Calculated maximum shift of a host atom and defect formation energy of point defects in crystals that contain phosphorus

This table summarises the maximum shift of a host atom and defect formation energy of 7 point defects in crystals that contain phosphorus. Each value comes from a PBEsol calculation run in the unnamed code.

| crystal | crystal structure | defect | max. shift of a host atom (Å) | defect formation energy (eV) |
|---|---|---|---|---|
| AlGa3P2N2 | P3m1 | Al-on-Ga antisite (site 1 of 3), +2.4% biaxial strain in the (0001) plane, cell of 32 atoms | 0.06 | -1.14 |
| TaNb3PN3 | Pm | H interstitial, cell of 33 atoms | 0.05 | 0.23 |
| InSnPBr | R3m | Sn-on-P antisite, cell of 28 atoms | 0.31 | 0.56 |
| Ga4Sb2AsP | Cm | Ga-on-Sb antisite (site 1 of 2), cell of 32 atoms | 0.23 | 0.93 |
| Ga2AsP | Cm | Cu interstitial, −0.75% biaxial strain in the (11-20) plane, cell of 37 atoms | 0.08 | 1.92 |
| Al4CdP4Se | R3m | P-on-Al antisite (site 1 of 4), cell of 40 atoms | 0.14 | 2.62 |
| TaNbP2 | Cm | P vacancy (site 6 of 6), cell of 35 atoms | 0.05 | 4.51 |

No clear trend links the defect formation energy to the maximum shift of a host atom across this set.